The table below lists the volume per atom and minimum direct gap of 12 crystals that contain magnesium, as calculated with MS2 in GPAW. Unlike the other columns, the mean atomic mass is obtained from the formula alone and was not calculated.

```
crystal	volume per atom (Å³)	minimum direct gap (eV)	mean atomic mass (u)
CaMgAsI (Pmm2)	36.6	1.740	67
CaMgAsBr (Pmm2)	32.7	1.713	55
MgCdSe2 (P3m1)	27.4	1.803	74
MgGeAs2 (I-42d)	24.7	1.271	62
CaMgAsCl (Pmm2)	24.4	0.151	44
MgHgS2 (P-4m2)	24.3	1.481	72
MgSiAs2 (I-42d)	23.4	1.553	51
MgZnSeS (P3m1)	22.8	2.217	50
LiMgAs (half-Heusler)	19.5	2.362	35
MgSO4 (I-4)	17.1	6.141	20
Mg2C (antifluorite)	13.2	1.799	20
MgH2 (rutile)	10.0	5.206	9
```

A tendency can be seen in the table: where the volume per atom is larger, the mean atomic mass is usually higher too. An exception to this is found in CaMgAsBr and MgHgS2. The volume per atom of CaMgAsBr is larger (32.7 Å³ against 24.3 Å³), yet its mean atomic mass is lower, at 55 u compared with 72 u. Averaged over the 3 crystals that contain calcium, the volume per atom comes to 31.2 Å³, against 20.3 Å³ for the crystals that do not.